The table below lists the band gap, electron affinity and ionisation energy of 10 single layers, calculated with r2SCAN+rVV10 in VASP. The structures were not relaxed with the method used for these calculations. They come from an earlier relaxation with PBE.

| crystal | band gap (eV) | electron affinity (eV) | ionisation energy (eV) |
|---|---|---|---|
| ZrPb3S8 | 0.22 | 6.7 | 6.923 |
| ZrHfTiSe6 | 0.42 | 5.3 | 5.738 |
| ScSbTe2Se | 0.67 | 4.7 | 5.340 |
| TaRhS4 | 0.68 | 5.5 | 6.182 |
| Sc2Te3 | 0.91 | 4.8 | 5.694 |
| Hf2Se3S | 1.00 | 5.0 | 6.050 |
| In2S3 | 1.43 | 5.8 | 7.253 |
| MoSe2 | 1.55 | 4.0 | 5.570 |
| Mo3Se2S4 | 1.69 | 4.2 | 5.918 |
| ZnHgCl4 | 2.87 | 4.9 | 7.808 |

Crystals with a higher ionisation energy tend to have a larger electron affinity as well, though not without exceptions. Compare ZnHgCl4 and TaRhS4. The ionisation energy of ZnHgCl4 (7.808 eV) is higher than that of TaRhS4 (6.182 eV), but the electron affinity of ZnHgCl4 (4.9 eV) is smaller than that of TaRhS4 (5.5 eV).